### A table of crystals of space group F-43m with their density and band gap

We calculated the density and band gap of 10 crystals of space group F-43m with LAK in VASP, and the table collects the results.

```
crystal    density (g/cm³)  band gap (eV)
BaTaSbO6             6.983            3.4
TaRuW2              16.590            0.0
SrBIF4               4.020            5.3
Li2CuGe              4.699            0.0
Li2AlRh              4.427            0.0
TaW2Mo              15.988            0.0
Fe2IrSn             11.543            0.0
AlCu2Ru              8.095            0.0
SiCO4                2.177            5.6
Zn4SiSnO8            5.819            2.2
```

Comparing any two crystals, the one with the larger band gap usually has the lower density. The tendency does not hold for BaTaSbO6 and Li2AlRh. Although BaTaSbO6 has the larger band gap, 3.4 eV compared with 0.0 eV, its density of 6.983 g/cm³ is higher than the 4.427 g/cm³ of Li2AlRh.